Calculated distance to the site's neighbours, density of states near the Fermi level and change in volume per atom of sulfur-doped crystals that contain nitrogen

The following values of distance to the site's neighbours, density of states near the Fermi level and change in volume per atom were calculated for 8 sulfur-doped crystals that contain nitrogen with r2SCAN, using VASP 6.6.1.

| crystal | crystal structure | defect | mean distance to neighbours (Å) | DOS within 0.4 eV of the Fermi level (states/eV per atom) | change in volume (%) |
|---|---|---|---|---|---|
| Y4HfN5 | I4/m | S-doped, cell of 30 atoms | 2.594 | 0.163 | 3.108 |
| Ga2AsN | R3m | S-doped, cell of 28 atoms | 2.527 | 0.098 | 4.993 |
| TaNb2CN2 | I4mm | S-doped, cell of 30 atoms | 2.502 | 0.354 | 3.215 |
| HfNbCN | R3m | S-doped, cell of 28 atoms | 2.473 | 0.315 | 3.568 |
| Hf3CN2 | P2/m | S-doped, cell of 24 atoms | 2.456 | 0.256 | 3.791 |
| Hf4C3N | R-3m | S-doped, cell of 32 atoms | 2.451 | 0.194 | 2.120 |
| Zr2HfTiN2 | Amm2 | S-doped, cell of 24 atoms | 2.403 | 0.449 | 3.636 |
| Ti8CN3 | P-4m2 | S-doped, cell of 24 atoms | 2.257 | 0.507 | 4.458 |

In most cases, a higher density of states near the Fermi level goes with a smaller distance to the site's neighbours. The tendency does not hold for S-doped TaNb2CN2 and S-doped Hf4C3N. Although S-doped TaNb2CN2 has the higher density of states near the Fermi level, 0.354 states/eV per atom compared with 0.194 states/eV per atom, its distance to the site's neighbours of 2.502 Å is larger than the 2.451 Å of S-doped Hf4C3N. The distance to the site's neighbours ranges from 2.257 Å for S-doped Ti8CN3 to 2.594 Å for S-doped Y4HfN5.